# Table of maximum atomic spin moment, density of states near the Fermi level and degree of spin polarisation near the Fermi level for crystals that contain iron

The table lists the maximum atomic spin moment, density of states near the Fermi level and degree of spin polarisation near the Fermi level of 9 crystals that contain iron, all calculated with r2SCAN in VASP. All crystals were taken in structures that had already been relaxed with PBEsol.

| crystal | structure | max. spin moment of an atom (μB) | DOS within 0.2 eV of the Fermi level (states/eV per atom) | degree of spin polarisation (%) |
|---|---|---|---|---|
| CsFe2As2 | I4/mmm | 1.402 | 0.593 | 33 |
| GaFe3P | Pm-3m | 2.209 | 0.471 | 25 |
| HfFe2 | cubic Laves | 2.241 | 0.482 | 1 |
| Fe5Co2 | Fmmm | 2.678 | 0.412 | 39 |
| Fe2Ni | Cmme | 2.731 | 0.734 | 64 |
| Fe2Co5Ni | P4/mmm | 2.751 | 0.855 | 72 |
| Mn3Fe3Pb2 | P-6m2 | 3.033 | 0.900 | 22 |
| FeNi | CsCl type | 3.046 | 1.240 | 78 |
| Fe2CoRh | Cmmm | 3.185 | 0.653 | 61 |

Of the crystals in the table, Fe2CoRh had the largest maximum atomic spin moment, at 3.185 μB, and CsFe2As2 the smallest, at 1.402 μB. The maximum atomic spin moment tended to follow the density of states near the Fermi level. Crystals whose density of states near the Fermi level was higher generally showed a larger maximum atomic spin moment. One counterexample was CsFe2As2, whose density of states near the Fermi level of 0.593 states/eV per atom was higher than that of Fe5Co2, at 0.412 states/eV per atom. Its maximum atomic spin moment, 1.402 μB, was nevertheless smaller than the 2.678 μB found for Fe5Co2.